I ran PET-MAD-S 1.6 calculations in UPET 0.3.1 for 9 crystals of space group I4/mmm that contain nitrogen. The table gives the resulting Young's modulus, lattice parameter a, density and elastic constant C33 for each of them.

```
crystal	Young's modulus (GPa)	a (Å)	density (g/cm³)	C33 (GPa)
Sc3GaN4	352	4.455	4.95	376
YSc2InN4	300	4.671	5.77	337
Y2Sc3N5	325	3.313	4.97	348
Y2Sc2InN5	295	3.351	5.76	307
Zr2HfCN2	366	3.260	9.05	478
Sc3AlN4	402	4.420	4.26	441
ZrTi4N5	365	3.066	5.76	512
Hf4NbN5	275	3.183	12.67	474
Hf4TiN5	332	3.169	12.23	469
```

- I see a tendency for lattice parameter a and elastic constant C33 to move in opposite directions, with some exceptions.
- There are exceptions, such as Sc3GaN4 and Y2Sc2InN5: Sc3GaN4 has the larger lattice parameter a (4.455 Å against 3.351 Å), yet its elastic constant C33 is higher (376 GPa against 307 GPa).
- Zr2HfCN2 and Hf4TiN5 likewise go against the trend. I get 3.260 Å and 3.169 Å for the lattice parameter a of Zr2HfCN2 and Hf4TiN5, so Zr2HfCN2 has the larger lattice parameter a. Its elastic constant C33, however, is higher: 478 GPa for Zr2HfCN2 and 469 GPa for Hf4TiN5.
- I split the table into the 3 crystals that contain yttrium and the remaining ones. Their mean elastic constants C33 are 331 GPa and 458 GPa.
- Of all entries, ZrTi4N5 has the highest elastic constant C33, at 512 GPa, and Y2Sc2InN5 the lowest, at 307 GPa.

Keep in mind that these calculations say nothing about whether each crystal can actually be made. Some are known only on paper.